The table below lists the formation energy and volume per atom of 17 crystals that contain nickel, calculated with PBE in VASP. Mean atomic mass in the table comes from the chemical formula, not from the calculations.

| crystal | formation energy (eV/atom) | volume per atom (Å³) | mean atomic mass (u) |
|---|---|---|---|
| TmNi10Si2 (P4/nmm) | -0.45 | 11.85 | 62.5 |
| VCoNi3Mo (C2) | -0.13 | 11.85 | 63.7 |
| Ni2Mo3C (P4_132) | -0.09 | 12.41 | 69.5 |
| SmTmNi17 (R3m) | -0.19 | 12.49 | 69.3 |
| NiCu2Ag (P4/mmm) | 0.13 | 13.12 | 73.4 |
| YMn8Ni4 (I4/mmm) | -0.04 | 13.34 | 58.7 |
| TaNiSi4 (F222) | -0.07 | 13.93 | 58.7 |
| Ni4Au2Si7 (C2/m) | -0.34 | 14.11 | 63.5 |
| ZrHf3Ni7Ge6 (R-3m) | -0.59 | 14.64 | 86.7 |
| LuGa2Ni3 (P-62m) | -0.56 | 14.74 | 81.7 |
| Al4NiAg3 (R-3m) | -0.08 | 15.72 | 61.3 |
| Er3Al2Ni6 (Im-3m) | -0.59 | 15.75 | 82.5 |
| DyGa3Ni2 (P6/mmm) | -0.56 | 15.84 | 81.5 |
| Ni3CuSnP10 (R3m) | -0.16 | 16.92 | 44.5 |
| Ho2Ni3Ge2 (Pmma) | -0.65 | 17.12 | 93.0 |
| DyGa4Ni (Cmcm) | -0.53 | 17.23 | 83.3 |
| Tb3Ni2Ge2Sn (Cmcm) | -0.75 | 20.50 | 107.3 |

Of all entries, NiCu2Ag has the highest formation energy at 0.13 eV/atom, while Tb3Ni2Ge2Sn has the lowest at -0.75 eV/atom. Mean atomic mass and formation energy tend to move in opposite directions here, with some exceptions.

Against the tendency, NiCu2Ag shows a higher mean atomic mass than Ni3CuSnP10 (73.4 u vs. 44.5 u), while its formation energy is higher (0.13 eV/atom vs. -0.16 eV/atom). For TmNi10Si2 and Al4NiAg3, mean atomic mass is almost identical at 62.5 u and 61.3 u, whereas formation energy differs clearly, at -0.45 eV/atom and -0.08 eV/atom. Mean formation energy: -0.66 eV/atom for the 3 crystals that contain germanium, -0.26 eV/atom for all others.